Data set of crystals of space group P2/c: volume per atom and band gap

For 9 crystals of space group P2/c we calculated the volume per atom and band gap with rev-vdW-DF2, using VASP 6.6.1, and collected the results in the table below. No calculation went into the mean atomic mass. It is derived from the formula of each crystal.

| crystal | volume per atom (Å³) | band gap (eV) | mean atomic mass (u) |
|---|---|---|---|
| Zn2SO4 | 14.103 | 2.42 | 32.4 |
| VClO | 15.418 | 0.00 | 34.1 |
| CrClO | 15.575 | 1.31 | 34.5 |
| Hg2SO4 | 17.047 | 1.84 | 71.0 |
| Hg2TeO4 | 19.167 | 0.29 | 84.7 |
| PdBrCl | 25.210 | 0.42 | 73.9 |
| HfCl4 | 26.711 | 3.84 | 64.1 |
| ZrCl4 | 27.226 | 3.48 | 46.6 |
| ZrBr4 | 32.295 | 2.68 | 82.2 |

The largest volume per atom here is that of ZrBr4, 32.295 Å³, and the smallest is that of Zn2SO4, 14.103 Å³. As a rule, the volume per atom is larger where the mean atomic mass is higher. This is a tendency, not a strict law. Hg2TeO4 and ZrCl4 are an example where the tendency fails: the mean atomic mass of Hg2TeO4 is higher (84.7 u against 46.6 u), and still its volume per atom, 19.167 Å³, is smaller than the 27.226 Å³ found for ZrCl4.